**Computed density of states near the Fermi level, degree of spin polarisation near the Fermi level and net spin moment per atom for crystals that contain lanthanum**

Using VASP 6.6.1 at the PBEsol level, I obtained the density of states near the Fermi level, degree of spin polarisation near the Fermi level and net spin moment per atom of 8 crystals that contain lanthanum, as listed below.

| crystal | DOS within 0.2 eV of the Fermi level (states/eV per atom) | degree of spin polarisation (%) | net moment per atom (μB) |
|---|---|---|---|
| La2AlRuO6 (R-3) | 0.5 | 84.94 | 0.100 |
| LaSm (CsCl type) | 5.3 | 82.08 | 3.448 |
| LaSm (P4/mmm) | 4.6 | 71.21 | 3.205 |
| LaScNiO4 (I4mm) | 0.3 | 61.49 | 0.063 |
| LaCrGe3 (P6_3/mmc) | 0.3 | 57.49 | 0.243 |
| LaMnO3 (cubic perovskite) | 0.2 | 27.92 | 0.683 |
| KLaRu2O6 (I-42m) | 0.6 | 14.58 | 0.298 |
| La2ZrNiO6 (P4/mmm) | 0.2 | 12.14 | 0.053 |

The 5 crystals that contain oxygen have a mean density of states near the Fermi level of 0.4 states/eV per atom. For the others the mean is 3.4 states/eV per atom. In most cases, the crystal with the larger net spin moment per atom also has the higher density of states near the Fermi level. The tendency does not hold for LaMnO3 and La2AlRuO6: although the net spin moment per atom of LaMnO3 (0.683 μB) is larger than that of La2AlRuO6 (0.100 μB), the density of states near the Fermi level of LaMnO3 (0.2 states/eV per atom) is lower than that of La2AlRuO6 (0.5 states/eV per atom).